Exercise: comparing lattice parameter a, minimum direct gap and density across crystals of space group P-6m2 that contain selenium

Using PBE+D3 as implemented in CP2K 2026.2, the lattice parameter a, minimum direct gap and density were calculated for 7 crystals of space group P-6m2 that contain selenium. The results are shown below. Unlike the other columns, the mean atomic mass comes straight from the formula and not from the calculations.

<table>
<tr><th>crystal</th><th>a (Å)</th><th>minimum direct gap (eV)</th><th>mean atomic mass (u)</th><th>density (g/cm³)</th></tr>
<tr><td>GaInTeSe</td><td>4.10</td><td>0.17</td><td>98</td><td>5.27</td></tr>
<tr><td>InSe</td><td>4.07</td><td>0.21</td><td>97</td><td>5.34</td></tr>
<tr><td>In2SeS</td><td>3.99</td><td>0.37</td><td>85</td><td>4.95</td></tr>
<tr><td>GaSe</td><td>3.81</td><td>0.67</td><td>74</td><td>4.89</td></tr>
<tr><td>Ga2SeS</td><td>3.71</td><td>0.90</td><td>63</td><td>4.40</td></tr>
<tr><td>Al2SeS</td><td>3.66</td><td>2.25</td><td>41</td><td>2.94</td></tr>
<tr><td>Ca2SeS</td><td>4.88</td><td>2.82</td><td>48</td><td>2.67</td></tr>
</table>

In this set, no crystal has a minimum direct gap above that of Ca2SeS (2.82 eV), and none has one below that of GaInTeSe (0.17 eV). Here the minimum direct gap and the density tend to move in opposite directions.

Not every pair follows this. Although InSe has a larger minimum direct gap than GaInTeSe (0.21 eV against 0.17 eV), its density is higher (5.34 g/cm³ against 5.27 g/cm³). Of the crystals in the table, 3 contain indium. Their mean minimum direct gap is 0.25 eV, compared with 1.66 eV for all the others.